This table gathers Debye temperature, lattice parameter a and elastic constant C44 for 11 crystals with the cubic perovskite structure. All of them came from PET-OMAD-S calculations run in UPET.

```
crystal  elastic Debye temperature (K)  a (Å)  C44 (GPa)
SrTiO3                          675.39  3.890      110.0
CaWO3                           337.30  3.936       10.4
KTaO3                           584.63  3.985       91.9
GeSnO3                          474.39  4.009       51.4
SrHfO3                          499.14  4.097       78.5
ZrSnO3                          475.33  4.125       52.1
SrZrO3                          559.00  4.128       69.5
BaPbO3                          358.47  4.296       49.3
CsCaH3                          327.46  4.539       21.7
RbHgBr3                         136.79  5.510        7.1
CsPbBr3                         121.34  5.873        2.6
```

Broadly, the crystals with the higher elastic constants C44 were also those with the higher Debye temperatures. The tendency did not hold for SrHfO3 and SrZrO3. Although SrHfO3 had the higher elastic constant C44, 78.5 GPa against 69.5 GPa, its Debye temperature was lower (499.14 K against 559.00 K).

The 8 crystals that contain oxygen had a mean Debye temperature of 495.46 K, the rest one of 195.20 K. No crystal in the table exceeded the Debye temperature of SrTiO3, which came to 675.39 K, and none fell below the 121.34 K of CsPbBr3. Along the series SrTiO3 675.39 K, SrZrO3 559.00 K, SrHfO3 499.14 K, in which one element moved down a group of the periodic table, the Debye temperature fell at every step.